## Calculated net spin moments per atom of crystals of space group I4/mmm

Calculations with SCAN in VASP 6.6.1 give the net spin moments per atom of the 11 crystals of space group I4/mmm listed in the table below. Before these calculations were made, the structures were relaxed with PBE, a different method. The mean atomic mass in the table is not a result of the calculations. It follows directly from the formula.

| crystal | net moment per atom (μB) | mean atomic mass (u) |
|---|---|---|
| Fe2O3 | 2.0 | 31.94 |
| MnNi2Pd | 1.4 | 69.69 |
| LaMnPb2 | 1.1 | 152.06 |
| SrMnSi2 | 0.6 | 49.68 |
| AlCo2Cu2 | 0.6 | 54.39 |
| Sr2MnO4 | 0.4 | 42.02 |
| Ni2CuIr | 0.4 | 93.29 |
| TmCo2Si2 | 0.4 | 68.59 |
| TmNi2Si2 | 0.4 | 68.50 |
| Sr2CrO4 | 0.3 | 41.60 |
| Fe | 0.0 | 55.84 |

Between the net spin moment per atom and the mean atomic mass no clear relation can be seen in this table. The net spin moment per atom spans a range from 0.0 μB for Fe up to 2.0 μB for Fe2O3.